Calculated Debye temperature, volume per atom, bulk modulus and shear modulus for crystals of space group Imm2

Below are the Debye temperature, volume per atom, bulk modulus and shear modulus of 12 crystals of space group Imm2, all computed with PET-OMAD-S using UPET.

\begin{tabular}{lrrrr}
\hline
crystal & elastic Debye temperature (K) & volume per atom (Å³) & bulk modulus (GPa) & shear modulus (GPa) \\
\hline
Ti2SiC & 731.8 & 11.995 & 187 & 121.2 \\
Si5Sn & 412.9 & 22.030 & 76 & 39.7 \\
W4SiGe7 & 462.3 & 14.713 & 190 & 142.1 \\
Pd3PtSiGe3 & 257.8 & 15.127 & 147 & 37.5 \\
BeCd4Te3Se2 & 186.0 & 29.158 & 47 & 16.7 \\
Cd5TeSe4 & 173.2 & 29.267 & 48 & 14.4 \\
Si3GeC2 & 738.1 & 13.075 & 152 & 106.7 \\
Zn3TeSeS & 263.4 & 23.044 & 60 & 26.5 \\
Al4GaIn2N7 & 597.7 & 11.904 & 172 & 85.0 \\
Ta3Nb5N8 & 603.8 & 10.443 & 302 & 177.2 \\
Ga3As2P & 333.3 & 21.787 & 69 & 39.2 \\
GaIn2Sb2As & 207.8 & 30.268 & 45 & 21.4 \\
\hline
\end{tabular}

At 30.268 Å³, the volume per atom of GaIn2Sb2As is the largest in the table. At 10.443 Å³, that of Ta3Nb5N8 is the smallest. In most cases, a crystal with a higher bulk modulus has a smaller volume per atom. W4SiGe7 goes against this: its bulk modulus is higher than that of Al4GaIn2N7 (190 GPa against 172 GPa), yet its volume per atom is larger (14.713 Å³ against 11.904 Å³). Crystals that contain selenium (3 in the table) average 27.156 Å³ in volume per atom, the rest 16.816 Å³. Whether every one of these crystals can actually be made is not settled by such calculations. Some exist only on paper.